Gap between filled and empty levels and distance to the site's neighbours of selenium-doped crystals that contain sulfur

The gap between filled and empty levels and distance to the site's neighbours of 9 selenium-doped crystals that contain sulfur are collected here. Each value is the result of a calculation with rVV10 in the unnamed code.

```
crystal	crystal structure	defect	gap between filled and empty levels (eV)	mean distance to neighbours (Å)
ZrHfTiS6	P3m1	Se-doped, cell of 36 atoms	0.53	2.623
HfPtSn2S8	P3m1	Se-doped, cell of 36 atoms	0.61	2.721
GeS	Pnma	Se-doped, cell of 32 atoms	1.31	2.611
As2S3	C2/m	Se-doped, cell of 30 atoms	0.00	2.640
SnS2	CdI2 type	Se-doped, cell of 27 atoms	1.09	2.600
Mo2SBr2	Cmcm	Se-doped, cell of 30 atoms	0.00	2.580
Bi3Te2S	P-3m1	Se-doped, cell of 48 atoms	0.00	2.959
SiS2	CdI2 type	Se-doped, cell of 54 atoms	1.19	2.461
Zn2In2S5	R3m	Se-doped, cell of 36 atoms	0.00	2.379
```

Knowing the gap between filled and empty levels of a crystal here says little about its distance to the site's neighbours.